Minimum direct gaps of crystals that contain sulfur

Unnamed-code calculations with HISS supplied the minimum direct gaps of the 13 crystals that contain sulfur tabulated below. Structural relaxation preceded these calculations and was done with r2SCAN. Mean atomic masses in the table come directly from the formulas, not from the calculations.

| crystal | mean atomic mass (u) | minimum direct gap (eV) |
|---|---|---|
| ZnS (wurtzite) | 48.72 | 3.99 |
| ZnS (rock salt) | 48.72 | 3.98 |
| ZnS (P3m1) | 48.72 | 3.93 |
| AlAgS2 (P3m1) | 49.74 | 3.52 |
| Cu2SiS3 (Cmc2_1) | 41.89 | 3.14 |
| CdZnS2 (P3m1) | 60.48 | 2.83 |
| SnS2 (Fd-3m) | 60.94 | 2.56 |
| LiTaS3 (R3c) | 56.81 | 1.97 |
| CuSbS2 (Pnma) | 62.36 | 1.94 |
| CuBiS2 (Pnma) | 84.16 | 1.77 |
| CuAsS2 (Pnma) | 50.65 | 1.50 |
| GaInS3 (P6_3/mmc) | 56.14 | 1.37 |
| CdHg2S3 (Imm2) | 101.63 | 1.33 |

A higher mean atomic mass goes, on the whole, with a smaller minimum direct gap. Against the trend, SnS2 combines a higher mean atomic mass than CuAsS2 (60.94 u versus 50.65 u) with a larger minimum direct gap (2.56 eV versus 1.50 eV). Likewise, CuSbS2 has a higher mean atomic mass than GaInS3 (62.36 u compared with 56.14 u), while its minimum direct gap is larger, at 1.94 eV against 1.37 eV. The 4 crystals that contain zinc have a mean minimum direct gap of 3.68 eV. The others average 2.12 eV. AlAgS2 and CuAsS2 have nearly the same mean atomic mass, 49.74 u and 50.65 u, but clearly different minimum direct gaps, 3.52 eV and 1.50 eV.